For 12 crystals of three elements, the formation energy and mean nearest-neighbour distance were calculated with PET-OMat-S in UPET. The results follow. Unlike the other columns, the mean atomic mass requires no calculation, only the formula.

```
crystal,structure,mean atomic mass (u),formation energy (eV/atom),mean nearest-neighbour distance (Å)
Mg2MnB6,C2/m,18.7,-0.17,1.95
B3SbP2,P3m1,36.0,0.00,2.00
ZrTiSi4,F222,41.9,-0.51,2.61
GaIn3N4,Cm,58.8,-0.06,2.08
Al2CuAg2,R3m,66.7,-0.03,2.67
Ni2AsBr,P-4m2,68.1,0.00,2.33
CoNiPd2,Pmmm,82.6,0.04,2.64
Li4MgBi3,I4/mmm,84.9,-0.33,3.16
In5As4P,I-4m2,90.5,-0.23,2.65
NbWMo,Fmm2,124.2,-0.05,2.74
CoIr3C,P4/mmm,129.5,0.48,2.14
In2Hg3Pt3,Pm,177.1,-0.11,2.78
```

A higher mean atomic mass generally goes with a larger mean nearest-neighbour distance. An exception is CoIr3C. With a higher mean atomic mass than Al2CuAg2 (129.5 u and 66.7 u), it has the smaller mean nearest-neighbour distance (2.14 Å and 2.67 Å). Li4MgBi3 shows the largest mean nearest-neighbour distance of the set, 3.16 Å, and Mg2MnB6 the smallest, 1.95 Å.